Calculated band gap and lattice parameter a of crystals with the half-Heusler structure

For 15 crystals with the half-Heusler structure, the table gives the band gap and lattice parameter a. These are calculated values, obtained with rSCAN in VASP 6.6.1.

| crystal | band gap (eV) | a (Å) |
|---|---|---|
| VRuSi | 0.00 | 5.68 |
| NiPtSi | 0.00 | 5.50 |
| TiRuSb | 0.00 | 6.12 |
| TiNiSb | 0.00 | 5.91 |
| VPtSi | 0.00 | 5.79 |
| YPtSb | 0.45 | 6.58 |
| VIrSi | 0.46 | 5.71 |
| VCoSi | 0.79 | 5.38 |
| TiRuTe | 1.00 | 6.10 |
| TiPtGe | 1.06 | 5.95 |
| HfPtGe | 1.29 | 6.13 |
| HfPtSi | 1.45 | 6.06 |
| LiZnP | 1.58 | 5.70 |
| LiMgP | 1.88 | 5.97 |
| ZrNF | 3.63 | 5.17 |

We find no clear connection between the band gap and the lattice parameter a of these crystals.